Each row gives one of 9 crystals of space group Pm. The columns hold the density, mean nearest-neighbour distance and formation energy, as calculated with r2SCAN in VASP.

| crystal | density (g/cm³) | mean nearest-neighbour distance (Å) | formation energy (eV/atom) |
|---|---|---|---|
| In4SbAsP2 | 5.191 | 2.6046 | -0.2996 |
| Nb7NiSi8 | 6.477 | 2.4684 | -0.5157 |
| Si3Ge11Sn2 | 4.915 | 2.4521 | 0.0667 |
| Ni3PtGe4 | 9.734 | 2.3681 | -0.3285 |
| Ni6Ir2Si3Ge | 10.461 | 2.3167 | -0.4728 |
| CoNi5Ir2Si8 | 7.971 | 2.2879 | -0.5399 |
| MgCd3O4 | 5.811 | 2.0969 | -1.5850 |
| TiVW2C2 | 11.207 | 2.0775 | -0.4482 |
| HfTiNbWO8 | 7.582 | 1.9917 | -2.9543 |

In this table, the formation energy tends to be higher where the mean nearest-neighbour distance is larger. Nb7NiSi8 has a larger mean nearest-neighbour distance than Ni3PtGe4, at 2.4684 Å against 2.3681 Å. Yet its formation energy is lower, at -0.5157 eV/atom against -0.3285 eV/atom.